This table holds calculated formation energy and maximum atomic spin moment for 6 crystals of space group Pmmn. The calculations were done in GPAW 26.7.0 at the PBEsol level. The mean atomic mass column needs no calculation, since it follows from the formula alone.

```
crystal   formation energy (eV/atom)  max. spin moment of an atom (μB)  mean atomic mass (u)
CaFe2S2O                     -1.1633                             2.739                    39
SrFe2S2O                     -1.1701                             3.076                    47
BaFe2S2O                     -1.1570                             3.194                    55
CoCu                          0.1176                             1.532                    61
Fe2PbS2O                     -0.5593                             2.500                    67
CoPd                          0.0656                             1.868                    83
```

The maximum atomic spin moment ranges from 1.532 μB for CoCu to 3.194 μB for BaFe2S2O. There is a tendency for the formation energy to be lower when the maximum atomic spin moment is larger. The tendency does not hold for BaFe2S2O and CaFe2S2O. With 3.194 μB against 2.739 μB, BaFe2S2O has the larger maximum atomic spin moment, but with -1.1570 eV/atom against -1.1633 eV/atom, its formation energy is higher. The series CaFe2S2O 2.739 μB, SrFe2S2O 3.076 μB, BaFe2S2O 3.194 μB replaces one element by the next heavier member of its group each time. The maximum atomic spin moment grows with every replacement.

These calculations say nothing about whether all of the crystals can be made, and several of them exist only on paper.